Computed change in volume per atom, density of states near the Fermi level and distance to the site's neighbours of selected point defects in crystals that contain nickel

Listed below are 19 point defects in crystals that contain nickel together with their change in volume per atom, density of states near the Fermi level and distance to the site's neighbours. All values were obtained from LDA calculations performed in Quantum ESPRESSO.

```
crystal     crystal structure                                             defect  change in volume (%)  DOS within 0.4 eV of the Fermi level (states/eV per atom)  mean distance to neighbours (Å)
Ni3S2                     R32     25% Cl, −3% biaxial strain in the (0001) plane                 1.022                                                      0.546                            2.278
AlNi                CsCl type                         In-doped, cell of 32 atoms                 1.712                                                      0.403                            2.546
NiPdSi2                  Pmm2                                              25% C                -3.069                                                      0.328                            2.508
AlNiCu2                  P2/m    25% Au, +3.6% biaxial strain in the (010) plane                 3.933                                                      0.449                            2.598
NiS                 NiAs type                                           16.7% Cu                 1.966                                                      0.649                            2.416
VNi2                     Immm                                             25% Pt                 8.338                                                      0.795                            2.543
CoNi                   P4/mmm                                             25% Fe                 0.900                                                      1.099                            2.428
Ni2B                   I4/mcm                                              25% S                 6.825                                                      0.454                            2.185
Zr2Ni                  I4/mcm  12.5% Cu, +1.2% biaxial strain in the (001) plane                 0.094                                                      1.067                            2.701
CoNiGe2                Pmc2_1                                             25% Li                 1.422                                                      0.359                            2.550
Ni3PtSi4                   R3                                             25% Ge                 2.963                                                      0.384                            2.651
CoNiSi2                Pmn2_1    25% Sb, −1.5% biaxial strain in the (100) plane                 9.530                                                      0.326                            2.554
Al6NiAg2Pt                 Cm                                           16.7% Si                -0.689                                                      0.265                            2.812
LaNi2P2                I4/mmm                                              25% S                 3.754                                                      0.625                            2.397
TiNiCu                   I4mm                         Fe-doped, cell of 27 atoms                -0.049                                                      0.527                            2.515
NiPt                     R-3m                         Ir-doped, cell of 32 atoms                -0.207                                                      1.389                            2.595
Ni                        fcc                                            3.7% In                 3.058                                                      1.458                            2.500
NiCu9Pt2               P4/mmm                                           11.1% Mn                 1.063                                                      0.426                            2.537
Fe3CoNi2                 P3m1                                             25% Pt                 4.584                                                      0.955                            2.624
```

The values of the distance to the site's neighbours and of the density of states near the Fermi level appear unrelated across these crystals.